Calculated values of the minimum direct gaps for 19 crystals of space group Cm are summarized below. The calculations used PBE as implemented in Quantum ESPRESSO. All structures used here were relaxed beforehand with PBEsol. Unlike the other columns, the mean atomic mass is fixed by the formula and was not calculated.

| crystal | minimum direct gap (eV) | mean atomic mass (u) |
|---|---|---|
| Hg4Pb4SeS7 | 1.044 | 120.91 |
| Cd10Se9S | 0.601 | 93.34 |
| MgCd5TeSe5 | 0.657 | 92.40 |
| GaAlSb2 | 0.406 | 85.06 |
| MgCd3Se2S2 | 1.201 | 72.95 |
| Zn2CdHgS4 | 0.887 | 71.50 |
| GaIn2N3 | 0.187 | 56.90 |
| ScIn3N4 | 0.767 | 55.68 |
| Sc2InBiO6 | 2.846 | 50.97 |
| Y2Sc2InN5 | 1.473 | 45.26 |
| YGa2N3 | 1.349 | 45.06 |
| La3Al3N2O6 | 2.613 | 44.41 |
| YGa5N6 | 1.852 | 43.46 |
| MgZn2CdO4 | 0.897 | 41.43 |
| Y2Sc2GaN5 | 1.171 | 40.75 |
| ScGa5N6 | 2.218 | 39.80 |
| YSc2InO6 | 3.429 | 38.96 |
| GaAlN2 | 2.939 | 31.18 |
| B3PN2 | 1.660 | 15.24 |

The mean atomic mass and the minimum direct gap broadly move in opposite directions: a higher mean atomic mass usually goes with a smaller minimum direct gap. Hg4Pb4SeS7 runs against this trend. Its mean atomic mass is higher than that of GaIn2N3 (120.91 u against 56.90 u), yet its minimum direct gap is larger (1.044 eV against 0.187 eV). Sc2InBiO6 and Y2Sc2GaN5 also depart from the trend. Although Sc2InBiO6 has the higher mean atomic mass of the two, 50.97 u compared with 40.75 u, its minimum direct gap is larger, 2.846 eV against 1.171 eV.

These results do not indicate whether the crystals can all be made. Some of them have so far existed only on paper.